Crystals that contain platinum: densities of states near the Fermi level

For 11 crystals that contain platinum, densities of states near the Fermi level as calculated with LDA using Quantum ESPRESSO 7.5. Prior structure relaxation: PBE+D3(BJ). Unlike the other columns, mean atomic mass follows directly from the formula.

```json
[
  {"crystal": "PtS2 (P6_3/mmc)", "mean atomic mass (u)": 86.4, "DOS within 0.2 eV of the Fermi level (states/eV per atom)": 0.58},
  {"crystal": "HfPt2Se6 (P-3m1)", "mean atomic mass (u)": 115.8, "DOS within 0.2 eV of the Fermi level (states/eV per atom)": 0.14},
  {"crystal": "PtIrO4 (P-3m1)", "mean atomic mass (u)": 75.2, "DOS within 0.2 eV of the Fermi level (states/eV per atom)": 0.44},
  {"crystal": "PdPtS4 (P2/m)", "mean atomic mass (u)": 71.6, "DOS within 0.2 eV of the Fermi level (states/eV per atom)": 0.24},
  {"crystal": "ZrPt2Se6 (P-3m1)", "mean atomic mass (u)": 106.1, "DOS within 0.2 eV of the Fermi level (states/eV per atom)": 0.16},
  {"crystal": "NbPt2Te5Se (P3m1)", "mean atomic mass (u)": 133.3, "DOS within 0.2 eV of the Fermi level (states/eV per atom)": 0.55},
  {"crystal": "Pt3Te2Se4 (P3m1)", "mean atomic mass (u)": 128.5, "DOS within 0.2 eV of the Fermi level (states/eV per atom)": 0.33},
  {"crystal": "PtTeS (P-6m2)", "mean atomic mass (u)": 118.2, "DOS within 0.2 eV of the Fermi level (states/eV per atom)": 0.57},
  {"crystal": "NbPtS4 (C2/m)", "mean atomic mass (u)": 69.4, "DOS within 0.2 eV of the Fermi level (states/eV per atom)": 0.61},
  {"crystal": "Pt2Te2SeS (P3m1)", "mean atomic mass (u)": 126.1, "DOS within 0.2 eV of the Fermi level (states/eV per atom)": 0.31},
  {"crystal": "TiPt2Se6 (P-3m1)", "mean atomic mass (u)": 101.3, "DOS within 0.2 eV of the Fermi level (states/eV per atom)": 0.29}
]
```

Here, knowing density of states near the Fermi level says little about mean atomic mass.